### Table of band gaps for crystals that contain tin

Calculated values, r2SCAN in VASP: band gaps for 10 crystals that contain tin, one row per crystal. The structures are not relaxed at this level. I took them from a PBE relaxation done beforehand. Mean atomic masses follow from the formulas alone.

| crystal | structure | band gap (eV) | mean atomic mass (u) |
|---|---|---|---|
| Li3SnC2 | Imm2 | 0.364 | 27.3 |
| Mg2SnO4 | Pbam | 3.353 | 33.0 |
| SiGe2Sn3C6 | Cm | 1.407 | 50.1 |
| SnO2 | fluorite | 0.481 | 50.2 |
| HfSn3O8 | P2/m | 1.915 | 55.2 |
| K2SnPbCl6 | P4/mmm | 1.603 | 61.7 |
| Mn5NiGeSn | Amm2 | 0.000 | 65.6 |
| V3Sn | P6_3/mmc | 0.000 | 67.9 |
| In2SnTe2S2 | I-4m2 | 0.000 | 95.4 |
| NiAuSn2 | P-3m1 | 0.000 | 123.3 |

Where the mean atomic mass is higher, the band gap is usually smaller. The rule is not strict. I note HfSn3O8 as an exception. Against Li3SnC2, it has the higher mean atomic mass (55.2 u against 27.3 u), while its band gap is larger (1.915 eV against 0.364 eV). K2SnPbCl6 and SnO2 likewise do not fit. I get a higher mean atomic mass for K2SnPbCl6 (61.7 u) than for SnO2 (50.2 u), and still the band gap of K2SnPbCl6 (1.603 eV) is larger than that of SnO2 (0.481 eV). Averaged over the 3 crystals that contain oxygen, the band gap is 1.916 eV. For the rest it is 0.482 eV.